The table lists the maximum zone-centre phonon frequency without LO shift, formation energy and electronic permittivity of 7 crystals of space group P2_1/m. We calculate all values with r2SCAN in the unnamed code.

```
crystal,"max. phonon at Γ, no LO shift (cm⁻¹)",formation energy (eV/atom),electronic relative permittivity
Sc2Si2O7,1065.78,-3.38,3.48
HfTiO4,995.21,-3.50,3.34
Lu2Si2O7,1059.36,-3.47,3.16
La2Si2O7,1026.09,-3.47,3.14
Y2Si2O7,1051.61,-3.51,3.10
CsPH2O4,2955.75,-1.96,2.34
NaHO,3805.78,-1.43,2.24
```

As a rule, the table shows a higher maximum zone-centre phonon frequency without LO shift for crystals whose formation energy is higher. HfTiO4 does not follow this trend. Its formation energy is higher than that of Y2Si2O7 (-3.50 eV/atom against -3.51 eV/atom), but its maximum zone-centre phonon frequency without LO shift is lower (995.21 cm⁻¹ against 1051.61 cm⁻¹). If we split the table, the 4 crystals that contain silicon reach a mean maximum zone-centre phonon frequency without LO shift of 1050.71 cm⁻¹, and the rest reach 2585.58 cm⁻¹.